Calculated heat capacity at 300 K and volume per atom of elemental crystals

For 7 elemental crystals we ran r2SCAN calculations in VASP. The table shows the resulting heat capacity at 300 K and volume per atom.

```
crystal        isobaric heat capacity at 300 K (J/(K·mol of atoms))  volume per atom (Å³)
Sn (Cmcm)                                                      24.2                  38.1
Te (R-3)                                                       25.0                  36.8
Pd (fcc)                                                       25.8                  15.0
Ir (R-3m)                                                      25.1                  14.3
Ir (fcc)                                                       24.9                  14.3
V (bcc)                                                        24.7                  13.3
Cu (P6_3/mmc)                                                  24.3                  11.5
```

In this table there is no clear relation between volume per atom and heat capacity at 300 K.